Densities of states near the Fermi level for a set of crystals of space group P3m1 that contain silicon

Below are 9 crystals of space group P3m1 that contain silicon. Their densities of states near the Fermi level were calculated using LDA as implemented in SIESTA 5.4.2. Before the calculations, the structures were relaxed using r2SCAN. The mean atomic mass column is derived from the formula and is not a result of the runs.

\begin{tabular}{lrr}
\hline
crystal & mean atomic mass (u) & DOS within 0.2 eV of the Fermi level (states/eV per atom) \\
\hline
CoNiPdSi6 & 43.6 & 0.22 \\
Zr2NbSiC4 & 43.9 & 0.39 \\
SiGe2C & 46.3 & 0.27 \\
CoNiIrSi6 & 53.2 & 0.24 \\
CoNiPtSi6 & 53.5 & 0.20 \\
Hf2NbSiC4 & 65.8 & 0.41 \\
CoNi2W2Si4 & 72.9 & 0.34 \\
CoNi2Ir3Si3 & 93.0 & 0.90 \\
SiGe2Pb & 95.1 & 0.13 \\
\hline
\end{tabular}

Of these crystals, CoNi2Ir3Si3 has the highest density of states near the Fermi level, at 0.90 states/eV per atom, whilst SiGe2Pb has the lowest density of states near the Fermi level, at 0.13 states/eV per atom. The density of states near the Fermi level and the mean atomic mass do not appear to be related here in any clear way.

These calculations say nothing about whether every crystal here can be made, and some are known only on paper.